This exercise uses calculated data for 10 point defects in crystals that contain strontium. The table gives maximum shift of a host atom and density of states near the Fermi level, obtained with r2SCAN in VASP 6.6.1.

| crystal | crystal structure | defect | max. shift of a host atom (Å) | DOS within 0.4 eV of the Fermi level (states/eV per atom) |
|---|---|---|---|---|
| SrHfB2C2 | P-3m1 | Sr vacancy, cell of 23 atoms | 0.020 | 0.23 |
| SrAuSi3 | I4mm | Si vacancy (5-fold site), cell of 24 atoms | 0.268 | 0.25 |
| SrAl4 | I4/mmm | Al vacancy (5-fold site), cell of 44 atoms | 0.160 | 0.29 |
| SrAg2 | Imma | Ag vacancy, cell of 23 atoms | 0.138 | 0.39 |
| SrPd2AsP | I4mm | P vacancy, cell of 24 atoms | 0.512 | 0.41 |
| SrGa2 | P6/mmm | Sr vacancy, cell of 23 atoms | 0.010 | 0.46 |
| SrRh2 | cubic Laves | C interstitial, cell of 25 atoms | 0.212 | 0.88 |
| SrCa3 | Cu3Au type | Sr vacancy, cell of 31 atoms | 0.040 | 1.16 |
| SrCa | P4/mmm | Sr vacancy, cell of 31 atoms | 0.197 | 1.19 |
| Sr | bcc | Sr vacancy, cell of 31 atoms | 0.178 | 1.46 |

The maximum shift of a host atom ranges from 0.010 Å for the Sr vacancy in SrGa2 to 0.512 Å for the P vacancy in SrPd2AsP. So the P vacancy in SrPd2AsP has the largest value, and the Sr vacancy in SrGa2 has the smallest. We look for a trend between the maximum shift of a host atom and the density of states near the Fermi level. This table shows none.